Using the unnamed code with PBE, we obtained the density and volume per atom of 16 crystals that contain hydrogen, listed in the table below. Mean atomic masses are taken from the formulas and do not depend on the calculations. Volumes from PBE are usually slightly larger than measured ones, which makes the densities slightly too low.

\begin{tabular}{lrrrr}
\hline
crystal & structure & mean atomic mass (u) & density (g/cm³) & volume per atom (Å³) \\
\hline
PtH & NiAs type & 98.0 & 17.6 & 9.2 \\
Bi3H & Cu3Au type & 157.0 & 9.8 & 26.7 \\
Mo2H & C2/m & 64.3 & 9.4 & 11.3 \\
Tl2H3 & R-3m & 82.4 & 8.0 & 17.1 \\
ZrH & WC type & 46.1 & 6.2 & 12.4 \\
In3H2 & P-3m1 & 69.3 & 6.1 & 18.8 \\
Zn2H & I4\_1/amd & 43.9 & 5.9 & 12.3 \\
RhH2 & P6\_3/mmc & 35.0 & 5.5 & 10.6 \\
GaH & P4/mmm & 35.4 & 4.7 & 12.5 \\
Ti3H2 & I4/mmm & 29.1 & 4.2 & 11.5 \\
TiH3 & Im-3m & 12.7 & 3.3 & 6.4 \\
KTaH6 & P4/mmm & 28.3 & 2.7 & 17.6 \\
Ca3H2C & P4/mmm & 22.4 & 2.2 & 16.7 \\
RbH2 & Cccm & 29.2 & 1.3 & 36.1 \\
KH5 & P3m1 & 7.4 & 0.9 & 13.3 \\
BeH2 & Cmcm & 3.7 & 0.5 & 11.6 \\
\hline
\end{tabular}

The volume per atom and the mean atomic mass show no clear relation in this table. The volume per atom is largest for RbH2 at 36.1 Å³ and smallest for TiH3 at 6.4 Å³.